For 7 hydrogen interstitials, the maximum shift of a host atom and defect formation energy were calculated with PET-MAD-S 1.6 using UPET, and the table gives the results.

| crystal | crystal structure | defect | max. shift of a host atom (Å) | defect formation energy (eV) |
|---|---|---|---|---|
| W3MoSi8 | C2/m | H interstitial, cell of 37 atoms | 0.166 | 1.380 |
| ScZn12 | I4/mmm | H interstitial, cell of 27 atoms | 0.230 | 0.649 |
| PbGeO3 | cubic perovskite | H interstitial, cell of 41 atoms | 0.195 | 0.593 |
| ZrHfN2 | P-6m2 | H interstitial, cell of 37 atoms | 0.041 | 0.571 |
| HfSn3O8 | Cmmm | H interstitial, cell of 25 atoms | 0.290 | 0.407 |
| SrSi2 | P4_332 | H interstitial, cell of 25 atoms | 0.260 | 0.339 |
| Al4CuIr | R-3m | H interstitial, cell of 25 atoms | 0.142 | 0.321 |

At 0.290 Å, the maximum shift of a host atom of the H interstitial in HfSn3O8 is the largest in the set, and at 0.041 Å, that of the H interstitial in ZrHfN2 is the smallest. The defect formation energy and the maximum shift of a host atom vary here without an evident connection. Defect energies are for neutral defects and for atoms exchanged with the pure elements.